# Computed maximum gap near the Fermi level and maximum atomic spin moment of point defects in crystals that contain zinc

The following table gives calculated maximum gap near the Fermi level and maximum atomic spin moment for 15 point defects in crystals that contain zinc. The calculations used PBE as implemented in Quantum ESPRESSO.

```json
[
  {"crystal": "ZnTe", "crystal structure": "I-4m2", "defect": "Zn vacancy, −1% biaxial strain in the (001) plane, cell of 31 atoms", "max. gap near the Fermi level (eV)": 1.2, "max. spin moment of an atom (μB)": 0.01},
  {"crystal": "Y3ZnTlP4", "crystal structure": "P-43m", "defect": "Y vacancy, cell of 35 atoms", "max. gap near the Fermi level (eV)": 0.8, "max. spin moment of an atom (μB)": 0.04},
  {"crystal": "ZnAl6SnN8", "crystal structure": "Pm", "defect": "N vacancy (site 4 of 6), cell of 31 atoms", "max. gap near the Fermi level (eV)": 2.0, "max. spin moment of an atom (μB)": 0.09},
  {"crystal": "Ca4ZnO5", "crystal structure": "I4/m", "defect": "8.33% Ga", "max. gap near the Fermi level (eV)": 1.7, "max. spin moment of an atom (μB)": 0.11},
  {"crystal": "MgZnW2O8", "crystal structure": "P2", "defect": "Ta-doped, cell of 24 atoms", "max. gap near the Fermi level (eV)": 3.1, "max. spin moment of an atom (μB)": 0.11},
  {"crystal": "MgZnRh4O8", "crystal structure": "F-43m", "defect": "Rh vacancy, cell of 27 atoms", "max. gap near the Fermi level (eV)": 0.3, "max. spin moment of an atom (μB)": 0.16},
  {"crystal": "ZnGeCl6", "crystal structure": "–", "defect": "Zn vacancy, sheet, cell of 31 atoms", "max. gap near the Fermi level (eV)": 2.4, "max. spin moment of an atom (μB)": 0.18},
  {"crystal": "MgZnSi2N4", "crystal structure": "P2_1", "defect": "12.5% C", "max. gap near the Fermi level (eV)": 2.4, "max. spin moment of an atom (μB)": 0.35},
  {"crystal": "Zn2SiO4", "crystal structure": "I-42d", "defect": "Ag-doped, cell of 28 atoms", "max. gap near the Fermi level (eV)": 1.8, "max. spin moment of an atom (μB)": 0.37},
  {"crystal": "MgZn2CdO4", "crystal structure": "R3m", "defect": "6.25% N, +0.75% biaxial strain in the (0001) plane", "max. gap near the Fermi level (eV)": 0.3, "max. spin moment of an atom (μB)": 0.37},
  {"crystal": "MgZnF4", "crystal structure": "Cmmm", "defect": "Zn vacancy, −2% biaxial strain in the (001) plane, cell of 23 atoms", "max. gap near the Fermi level (eV)": 5.4, "max. spin moment of an atom (μB)": 0.38},
  {"crystal": "MgZnAl4O8", "crystal structure": "F-43m", "defect": "H interstitial, cell of 29 atoms", "max. gap near the Fermi level (eV)": 1.2, "max. spin moment of an atom (μB)": 0.42},
  {"crystal": "ZnBeO2", "crystal structure": "I-42d", "defect": "Cu-doped, cell of 32 atoms", "max. gap near the Fermi level (eV)": 1.3, "max. spin moment of an atom (μB)": 0.56},
  {"crystal": "Zn4CdS5", "crystal structure": "R3m", "defect": "20% N", "max. gap near the Fermi level (eV)": 0.4, "max. spin moment of an atom (μB)": 0.56},
  {"crystal": "Zn3Ga2O6", "crystal structure": "R3m", "defect": "16.7% N", "max. gap near the Fermi level (eV)": 0.4, "max. spin moment of an atom (μB)": 0.61}
]
```

Zn3Ga2O6 with 16.7% N shows the largest maximum atomic spin moment in the table (0.61 μB), while the Zn vacancy in ZnTe shows the smallest maximum atomic spin moment (0.01 μB). Knowing the maximum gap near the Fermi level of one of these crystals gives little indication of its maximum atomic spin moment.